Table of band gap, mean nearest-neighbour distance and Young's modulus for crystals that contain selenium

The following table holds calculated band gap, mean nearest-neighbour distance and Young's modulus for 8 crystals that contain selenium. The calculations used PBEsol and were run in VASP. The calculations say nothing about whether each of these crystals can be made. Some of them have so far existed only on paper.

```
crystal	structure	band gap (eV)	mean nearest-neighbour distance (Å)	Young's modulus (GPa)
VCu3SeS3	R3m	0.956	2.24	67.5
Ni2SeS	R-3m	0.000	2.34	120.5
Zn2Cd2SeS3	Fmm2	1.151	2.40	62.4
Mg3Se2S	I-4m2	2.663	2.51	43.5
AlCdSbSe	R3m	0.384	2.55	58.0
Mg3Zn3Te5Se	P31m	1.022	2.61	42.2
Na4Mg2SeS3	Fmm2	2.557	2.64	32.4
Y2SeS	P4/mmm	0.000	2.79	105.7
```

As a tendency, the band gap is smaller in those crystals whose Young's modulus is higher. VCu3SeS3 and AlCdSbSe go against this tendency: VCu3SeS3 has the higher Young's modulus of the two (67.5 GPa against 58.0 GPa), yet its band gap, 0.956 eV, is larger than that of AlCdSbSe, 0.384 eV. A mean Young's modulus of 39.4 GPa is found for the 3 crystals that contain magnesium, compared with 82.8 GPa for the rest.